Listed below are 6 crystals of space group R-3 together with their net spin moment per atom, density of states near the Fermi level and degree of spin polarisation near the Fermi level, as calculated in GPAW at the PBE+D3(BJ) level.

```
crystal  net moment per atom (μB)  DOS within 0.2 eV of the Fermi level (states/eV per atom)  degree of spin polarisation (%)
TiBr3                       0.250                                                        0.7                              100
TiPSe3                      0.192                                                        0.5                               12
TiPTe3                      0.194                                                        0.6                               25
VCl3                        0.500                                                        0.9                              100
TiPS3                       0.127                                                        0.5                                6
TiCl3                       0.250                                                        0.7                              100
```

For the net spin moment per atom, the extremes are VCl3 (0.500 μB) and TiPS3 (0.127 μB), the former being the largest and the latter the smallest. The density of states near the Fermi level and the net spin moment per atom tend to rise together: a higher density of states near the Fermi level mostly goes with a larger net spin moment per atom. Averaged over the 3 crystals that contain phosphorus, the net spin moment per atom is 0.171 μB. For the remaining crystals it is 0.333 μB.